Reflectances at 589 nm for crystals that contain magnesium

Below are the reflectances at 589 nm of 8 crystals that contain magnesium. These were computed, not measured. We used HSE06+BSE as run in VASP 6.6.1. The geometries came from an earlier relaxation with HSE06. The mean atomic mass in the table followed directly from each formula.

```
crystal,structure,mean atomic mass (u),reflectance at 589 nm (%)
MgSe,zinc blende,52,17.63
Mg4SeO3,Pm-3m,28,12.62
Mg5ZnO6,P-6m2,24,8.21
Mg2PN3,Cmc2_1,20,12.70
MgO,rock salt,20,8.10
MgSiO3,Cmcm,20,8.76
MgSiO3,R-3,20,8.02
Mg2C3,Pnnm,17,19.64
```

The reflectance at 589 nm was highest for Mg2C3 (19.64 %) and lowest for MgSiO3 (R-3) (8.02 %). Mean atomic mass and reflectance at 589 nm showed no clear relation in this table. The 5 crystals that contain oxygen had a mean reflectance at 589 nm of 9.14 %. The others averaged 16.66 %.